Volumes per atom were calculated for 10 crystals that contain tin with PBE+D3(BJ) in VASP and are collected below. Mean atomic mass: taken from the formula, not computed. The results do not establish that all these crystals can be prepared. Several may exist only on paper.

```
crystal         structure  mean atomic mass (u)  volume per atom (Å³)
Cd3Cu2Sn3O8          P4mm                 59.28                14.142
CaZnSn2O4            P4mm                 50.86                15.062
WSnS4              P2_1/m                 71.80                20.051
WSnTeS3              P3m1                 87.72                21.115
Sn4AsP3             Pm-3m                 80.34                21.636
Pt4Sn4Te3Se5S8         Cm                 95.39                22.013
AgSn3               P-3m1                116.00                24.157
HfSn3Se6S2           P3m1                 89.38                24.587
HgSnSe3              P3m1                111.24                25.198
VSn2Te3Se3           P3m1                100.90                25.659
```

In most rows a higher mean atomic mass goes with a larger volume per atom. AgSn3 and VSn2Te3Se3 go against the trend. Mean atomic mass: 116.00 u and 100.90 u. Volume per atom: 24.157 Å³ and 25.659 Å³, so the volume per atom of AgSn3 is smaller. Averaged over the 4 crystals that contain selenium, the volume per atom is 24.364 Å³. Over the rest it is 19.360 Å³. The largest volume per atom belongs to VSn2Te3Se3 (25.659 Å³) and the smallest to Cd3Cu2Sn3O8 (14.142 Å³).